**Results for sheets that contain selenium: effective electron mass and effective hole mass**

For 6 sheets that contain selenium we calculated effective electron mass and effective hole mass with LDA, using VASP 6.6.1, and collected the results in the table.

\begin{tabular}{lrrr}
\hline
crystal & form & electron mass (mₑ) & hole mass (mₑ) \\
\hline
In2TeSe & single layer & 0.2 & 0.204 \\
In4TeSe2S & single layer & 0.2 & 0.254 \\
Ga4TeSe2S & single layer & 0.2 & 0.216 \\
Sb8Te3Se6S3 & single layer & 0.3 & 0.555 \\
Al4TeSe2S & single layer & 0.4 & 0.245 \\
WSeS & 2 layers & 0.6 & 1.127 \\
\hline
\end{tabular}

The largest effective hole mass in the table belongs to WSeS, at 1.127 mₑ. At the other end is In2TeSe, with 0.204 mₑ. Crystals with a larger effective electron mass mostly have a larger effective hole mass as well. An exception appears with Al4TeSe2S (effective electron mass 0.4 mₑ, effective hole mass 0.245 mₑ) and In4TeSe2S (effective electron mass 0.2 mₑ, effective hole mass 0.254 mₑ): the crystal with the larger effective electron mass, Al4TeSe2S, has the smaller effective hole mass.